Computed elastic constant C44, lattice parameter c, transverse speed of sound and band gap of crystals of space group I-42d

This log entry collects the elastic constant C44, lattice parameter c, transverse speed of sound and band gap of 7 crystals of space group I-42d, calculated at the PBE level in CP2K.

```json
[
  {"crystal": "ZnCl2", "C44 (GPa)": 8.2, "c (Å)": 10.0745, "transverse speed of sound (km/s)": 1.5, "band gap (eV)": 4.02},
  {"crystal": "LiGaSe2", "C44 (GPa)": 26.8, "c (Å)": 11.0535, "transverse speed of sound (km/s)": 2.1, "band gap (eV)": 1.92},
  {"crystal": "CdSnAs2", "C44 (GPa)": 28.2, "c (Å)": 12.2472, "transverse speed of sound (km/s)": 2.0, "band gap (eV)": 0.00},
  {"crystal": "CdGeAs2", "C44 (GPa)": 35.6, "c (Å)": 11.5225, "transverse speed of sound (km/s)": 2.3, "band gap (eV)": 0.00},
  {"crystal": "CdSiAs2", "C44 (GPa)": 41.9, "c (Å)": 11.1232, "transverse speed of sound (km/s)": 2.5, "band gap (eV)": 0.35},
  {"crystal": "SiPbC2", "C44 (GPa)": 147.2, "c (Å)": 9.4713, "transverse speed of sound (km/s)": 3.8, "band gap (eV)": 1.43},
  {"crystal": "SiSnC2", "C44 (GPa)": 170.1, "c (Å)": 9.3390, "transverse speed of sound (km/s)": 4.9, "band gap (eV)": 1.44}
]
```

Looking down the elastic constant C44 column, the values run from 8.2 GPa for ZnCl2 to 170.1 GPa for SiSnC2. Sorting by elastic constant C44 roughly sorts by transverse speed of sound as well, with a higher elastic constant C44 usually meaning a higher transverse speed of sound. Compared with LiGaSe2, CdSnAs2 has a higher elastic constant C44, 28.2 GPa against 26.8 GPa, and nevertheless a lower transverse speed of sound, 2.0 km/s against 2.1 km/s. Replacing one element by the next one down its group lowers the elastic constant C44 every time: CdSiAs2 41.9 GPa, CdGeAs2 35.6 GPa, CdSnAs2 28.2 GPa. Mean elastic constant C44: 119.7 GPa for the 3 crystals that contain silicon, 24.7 GPa for all others.